Listed below are 8 crystals that contain hafnium with their minimum direct gaps, as computed with G0W0@PBEsol in VASP 6.6.1. These calculations used structures relaxed in advance with r2SCAN. Values of the mean atomic mass were not calculated but follow from the composition stated in the formula.

```
crystal            minimum direct gap (eV)  mean atomic mass (u)
HfGeSn2O8 (Cmm2)                       3.5                  51.4
HfO2 (fluorite)                        5.3                  70.2
MgHfIn2O6 (P-3m1)                      2.8                  52.8
HfTeH2O6 (R-3)                         4.9                  40.4
SrHfAl2O6 (R32)                        5.5                  41.6
HfPN3 (Amm2)                           2.0                  50.3
Hf2InCuO6 (R3)                         2.5                  63.1
HfSi3Ge2N8 (Cc)                        4.5                  37.1
```

SrHfAl2O6 has the largest minimum direct gap in the table, 5.5 eV. The smallest value, 2.0 eV, belongs to HfPN3. In this table the minimum direct gap and the mean atomic mass show no clear relation.